Density, mean nearest-neighbour distance and minimum optical phonon frequency for a set of crystals with the cubic Laves structure

For 7 crystals with the cubic Laves structure we tabulate the density, mean nearest-neighbour distance and minimum optical phonon frequency. These are computed results, obtained with PBEsol using SIESTA.

| crystal | density (g/cm³) | mean nearest-neighbour distance (Å) | min. optical phonon at Γ (cm⁻¹) |
|---|---|---|---|
| ZrZn2 | 7.7 | 2.7155 | 104.01 |
| HfMo2 | 11.6 | 2.8059 | 140.17 |
| HfW2 | 16.9 | 2.8229 | 132.87 |
| NaAu2 | 11.5 | 2.9341 | 54.23 |
| NaAg2 | 6.5 | 2.9370 | 62.85 |
| Au2Pb | 15.9 | 2.9719 | −30.62 |
| NaIn2 | 5.1 | 3.2542 | 24.52 |

- The mean nearest-neighbour distance and the minimum optical phonon frequency tend to move in opposite directions: a larger mean nearest-neighbour distance mostly goes with a lower minimum optical phonon frequency.
- Compare HfMo2 with ZrZn2. The mean nearest-neighbour distance is 2.8059 Å for HfMo2 and 2.7155 Å for ZrZn2, so HfMo2 has the larger mean nearest-neighbour distance, but its minimum optical phonon frequency is higher: 140.17 cm⁻¹ against 104.01 cm⁻¹.
- The mean nearest-neighbour distance ranges from 2.7155 Å for ZrZn2 up to 3.2542 Å for NaIn2.

In the table, a negative frequency stands for an imaginary one. An imaginary frequency means that the structure is not stable in this form.